Crystals that contain tin compared by elastic constant C44, mean nearest-neighbour distance and Debye temperature

This table holds 8 crystals that contain tin. Each row gives the elastic constant C44, mean nearest-neighbour distance and Debye temperature, calculated with MACE-MPA-0 in MACE.

| crystal | structure | C44 (GPa) | mean nearest-neighbour distance (Å) | elastic Debye temperature (K) |
|---|---|---|---|---|
| Sc2FeGe2Sn4 | I4/mmm | 0.42 | 2.667 | 127.93 |
| Mg2SnPBr3 | P4/mmm | 14.52 | 2.825 | 245.16 |
| Cu3Au3Sn5Sb | P3m1 | 21.05 | 2.713 | 162.47 |
| AuPdSnBi | P3m1 | 23.22 | 2.793 | 150.50 |
| Cu2SnBi | P-6m2 | 27.99 | 2.656 | 184.72 |
| SnP2 | Pa-3 | 32.37 | 2.327 | 329.53 |
| NaSn2BiO6 | R3 | 58.55 | 2.133 | 399.24 |
| Sn3N4 | Fd-3m | 101.05 | 2.126 | 458.51 |

The elastic constant C44 and the mean nearest-neighbour distance tend to move in opposite directions. A higher elastic constant C44 usually goes with a smaller mean nearest-neighbour distance. Sc2FeGe2Sn4 has an elastic constant C44 of 0.42 GPa and a mean nearest-neighbour distance of 2.667 Å. AuPdSnBi has a higher elastic constant C44, 23.22 GPa. Its mean nearest-neighbour distance, 2.793 Å, is nonetheless larger. This pair goes against the trend. Mg2SnPBr3 has the largest mean nearest-neighbour distance in the table, at 2.825 Å. Sn3N4 has the smallest, at 2.126 Å.